# Values of change in volume per atom and substitution energy for point defects in crystals that contain oxygen

Below are 6 point defects in crystals that contain oxygen with their change in volume per atom and substitution energy. The values come from calculations with PW91, run in SIESTA.

| crystal | crystal structure | defect | change in volume (%) | substitution energy (eV) |
|---|---|---|---|---|
| WMoO6 | P4mm | V-doped, cell of 32 atoms | −0.515 | 0.407 |
| Na2CaOF2 | P4/mmm | Ag-doped, cell of 24 atoms | −0.116 | 2.218 |
| Cd2As2O7 | C2/m | N-doped, cell of 33 atoms | 0.148 | 3.773 |
| Ba2ZrTiO6 | Fm-3m | Pb-doped, cell of 40 atoms | −0.412 | 4.470 |
| ZrHf2TiO8 | Pmm2 | N-doped, cell of 24 atoms | 0.692 | 4.905 |
| Zn2SiO4 | I-42d | In-doped, cell of 28 atoms | 5.335 | 6.544 |

Where the change in volume per atom is larger, the substitution energy is mostly higher as well. Ag-doped Na2CaOF2 and Pb-doped Ba2ZrTiO6 go against this. The change in volume per atom of Ag-doped Na2CaOF2 is larger, −0.116 % against −0.412 %. Yet its substitution energy is lower, 2.218 eV against 4.470 eV. The change in volume per atom is largest for In-doped Zn2SiO4 (5.335 %) and smallest for V-doped WMoO6 (−0.515 %). The energies are for neutral defects. The reference for exchanged atoms is the pure elements.